Effective hole mass, volume per atom and density for a set of crystals that contain phosphorus

This table contains effective hole mass, volume per atom and density of 16 crystals that contain phosphorus. The values come from revPBE calculations run in SIESTA 5.4.2.

```
crystal      structure  hole mass (mₑ)  volume per atom (Å³)  density (g/cm³)
BP         zinc blende           0.285                 12.07             2.87
Ga2InAsP2         Imm2           0.090                 24.54             4.41
AlGa2AsP2         Imm2           0.200                 22.52             3.73
BPC2              Pmm2           0.247                  8.57             3.19
Al6GaP7            R3m           0.349                 21.26             2.50
InAgPCl           P3m1           0.204                 28.61             4.20
HfP2S6            Fdd2           1.753                 28.75             2.78
LaCuPCl            R3m           1.602                 33.55             3.33
Al3As2P           P3m1           0.268                 23.10             3.14
InP           wurtzite           0.114                 27.41             4.42
ZrP2S6            Fdd2           1.804                 29.10             2.19
InP        zinc blende           0.095                 27.30             4.43
Al3As2P           Imm2           0.263                 23.19             3.12
AlP        zinc blende           0.345                 21.20             2.27
AlGa5P6             Cm           0.266                 21.57             3.60
Ga2InP3             R3           0.181                 23.53             4.08
```

The highest density in the table belongs to InP (zinc blende) (4.43 g/cm³), the lowest to ZrP2S6 (2.19 g/cm³). A higher density mostly goes with a smaller effective hole mass in this table. LaCuPCl and BP do not follow this tendency. LaCuPCl has the higher density (3.33 g/cm³ against 2.87 g/cm³), but its effective hole mass is larger (1.602 mₑ against 0.285 mₑ). Likewise, HfP2S6 has a higher density than AlP (2.78 g/cm³ against 2.27 g/cm³) and yet an effective hole mass that is larger (1.753 mₑ against 0.345 mₑ). Averaged over the 5 entries that contain indium, the density is 4.31 g/cm³, compared with 2.97 g/cm³ for the rest.